**Mean nearest-neighbour distance and formation energy in crystals that contain carbon**

Below you find the mean nearest-neighbour distance and formation energy of 11 crystals that contain carbon. None of these values were measured. They were calculated with r2SCAN in VASP.

| crystal | mean nearest-neighbour distance (Å) | formation energy (eV/atom) |
|---|---|---|
| Zr2Ti2CN3 (R3m) | 2.1993 | -1.72 |
| Ca4CBr4 (I4/mmm) | 2.8037 | -1.55 |
| Hf5P3CN (Cm) | 2.3267 | -1.30 |
| Hf4TiC5 (Immm) | 2.2728 | -1.12 |
| Ti3Ta3Al2C4 (P-3m1) | 2.2601 | -0.84 |
| Ta4WMoC2N4 (Cm) | 2.0756 | -0.78 |
| HfTaC (P3m1) | 2.2244 | -0.73 |
| Ta2Nb3C5 (R-3m) | 2.2305 | -0.71 |
| HfNb3Mo2C3 (P3m1) | 2.1736 | -0.50 |
| Nb3W3C5 (Cm) | 2.1134 | -0.31 |
| Ge3C5 (Cm) | 1.7772 | 0.69 |

A pattern appears when we sort by formation energy. As the formation energy becomes higher, the mean nearest-neighbour distance mostly becomes smaller. Some crystals may break the pattern. Here is one exception. The formation energy of Hf4TiC5 is -1.12 eV/atom, and that of Zr2Ti2CN3 is -1.72 eV/atom. So Hf4TiC5 has the higher formation energy. But the mean nearest-neighbour distance of Hf4TiC5 is larger: 2.2728 Å, compared with 2.1993 Å for Zr2Ti2CN3. Which crystal has the highest formation energy? The answer is Ge3C5, with 0.69 eV/atom. The lowest formation energy is found for Zr2Ti2CN3, with -1.72 eV/atom.